## Calculated density of states near the Fermi level and maximum atomic spin moment for crystals that contain nickel

Using VASP with r2SCAN+rVV10, we obtained the density of states near the Fermi level and maximum atomic spin moment of 14 crystals that contain nickel, listed in the table below. Structures used here come from earlier relaxations with PBEsol.

| crystal | structure | DOS within 0.2 eV of the Fermi level (states/eV per atom) | max. spin moment of an atom (μB) |
|---|---|---|---|
| TiNi2W | P4/mmm | 0.73 | 0.540 |
| NiCuPt | half-Heusler | 1.06 | 0.803 |
| CoNiRu2 | Pmmm | 1.08 | 1.447 |
| CoNiCuSn | F-43m | 0.65 | 1.584 |
| Co5Ni4Pt | P3m1 | 0.89 | 1.987 |
| Co4NiRu5 | P4/mmm | 1.09 | 2.024 |
| CoNi2Ru | R3m | 1.13 | 2.039 |
| Fe2NiPt | Cmmm | 0.58 | 3.022 |
| FeNi2Au | R-3m | 0.86 | 3.046 |
| FeNi2Au | Pmma | 0.68 | 3.280 |
| MnFeNiPt | P4mm | 0.57 | 3.741 |
| MnFeNi3Pd3 | P-4m2 | 0.51 | 3.819 |
| MnCoNi3Pd3 | P-4m2 | 0.57 | 3.821 |
| MnFeNi3Pd3 | P4mm | 0.51 | 3.946 |

- At the top of the maximum atomic spin moment range stands MnFeNi3Pd3 (P4mm) with 3.946 μB. At the bottom stands TiNi2W with 0.540 μB.
- As the density of states near the Fermi level grows, the maximum atomic spin moment tends to fall, though not in every case.
- Compare CoNi2Ru and TiNi2W: the density of states near the Fermi level is 1.13 states/eV per atom for CoNi2Ru and 0.73 states/eV per atom for TiNi2W, while the maximum atomic spin moment is 2.039 μB and 0.540 μB. Against the tendency, the maximum atomic spin moment of CoNi2Ru is larger.
- Likewise, FeNi2Au (R-3m) has a higher density of states near the Fermi level than CoNiCuSn (0.86 states/eV per atom against 0.65 states/eV per atom), and still its maximum atomic spin moment is larger: 3.046 μB for FeNi2Au (R-3m), 1.584 μB for CoNiCuSn.
- Crystals that contain manganese (4 in the table) reach a mean maximum atomic spin moment of 3.832 μB, compared with 1.977 μB for the rest.